This table shows the layer spacing and energy above the bulk of 7 sheets that contain sulfur. None of the values is measured: all were calculated in UPET 0.3.1 with PET-OMat-S+D3(BJ).

| crystal | form | layer spacing (Å) | energy above the bulk (J/m²) |
|---|---|---|---|
| GeS2 | 4 layers | 5.3236 | 0.341 |
| InSbS | 4 layers | 5.4767 | 0.384 |
| ZrS2 | 5 layers | 5.7164 | 0.440 |
| ZrHfSe3S | 3 layers | 6.0075 | 0.444 |
| As4Se3S3 | 3 layers | 6.5150 | 0.494 |
| In6Se5S | 2 layers | 8.2814 | 0.317 |
| ZrS3 | 2 layers | 8.7804 | 0.381 |

The layer spacing ranges from 5.3236 Å for GeS2 to 8.7804 Å for ZrS3. In this table the energy above the bulk and the layer spacing show no clear relation to each other. A similar energy above the bulk does not mean a similar layer spacing. InSbS (0.384 J/m²) and ZrS3 (0.381 J/m²) show this, with layer spacings of 5.4767 Å and 8.7804 Å.